Films that contain phosphorus: ionisation energy, minimum direct gap and electron affinity

The data set covers 19 films that contain phosphorus. For each of them the table gives the ionisation energy, minimum direct gap and electron affinity, calculated with HSE06@PBE in GPAW 26.7.0. The geometries were relaxed with PBE in a separate step before I ran these calculations.

| crystal | crystal structure | film | ionisation energy (eV) | minimum direct gap (eV) | electron affinity (eV) |
|---|---|---|---|---|---|
| Al3B2P5(100) | Imm2 | 5.4 Å | 5.782 | 0.7 | 5.06 |
| BP(110) | – | 10 Å, P at the surface | 6.026 | 2.3 | 4.77 |
| In2SbP(110) | – | 9 Å, P at the surface | 5.147 | 0.8 | 4.34 |
| In3AsP2(11-20) | P3m1 | 6.4 Å | 5.501 | 1.5 | 4.29 |
| Al3AsP2(010) | Imm2 | 17.8 Å | 5.917 | 2.3 | 4.23 |
| GaAlP2(100) | P-4m2 | 13.6 Å | 5.966 | 2.2 | 4.19 |
| MgSnP2(110) | I-42d | 8.4 Å | 5.903 | 2.0 | 4.10 |
| Al2GaAs2P(010) | Cm | 8.0 Å | 5.782 | 2.1 | 3.86 |
| AlGa2As2P(100) | Imm2 | 8.0 Å | 5.618 | 2.0 | 3.78 |
| Al2Ga2PN3(110) | Fmm2 | 7.2 Å | 4.914 | 1.5 | 3.68 |
| Al2AsP(11-20) | P3m1 | 7.9 Å | 6.075 | 2.5 | 3.56 |
| AlGa2InP4(010) | Cm | 7.9 Å | 5.965 | 2.6 | 3.53 |
| Ga5AsP4(100) | Imm2 | 3.9 Å | 5.982 | 2.5 | 3.44 |
| Al5As2P3(100) | Imm2 | 4.0 Å | 6.350 | 2.9 | 3.44 |
| AlIn3P4(010) | Cm | 4.1 Å | 5.991 | 2.7 | 3.39 |
| Mg2PCl(11-20) | P3m1 | 11.9 Å | 5.495 | 2.3 | 3.18 |
| Ba3ZnP2S(110) | P4/mmm | 13.2 Å | 3.806 | 1.1 | 2.71 |
| LiBeP(100) | P4/nmm | 7.2 Å | 4.711 | 2.6 | 2.48 |
| LiPN2(110) | I-42d | 6.4 Å | 6.899 | 4.7 | 2.43 |

Of all the crystals here, LiPN2(110) has the highest ionisation energy (6.899 eV) and Ba3ZnP2S(110) the lowest ionisation energy (3.806 eV). I see a tendency for crystals with a higher ionisation energy to have a larger minimum direct gap too, with some exceptions. Against this tendency, the minimum direct gap of MgSnP2(110) (2.0 eV) is smaller than that of LiBeP(100) (2.6 eV), although MgSnP2(110) has a higher ionisation energy (5.903 eV against 4.711 eV).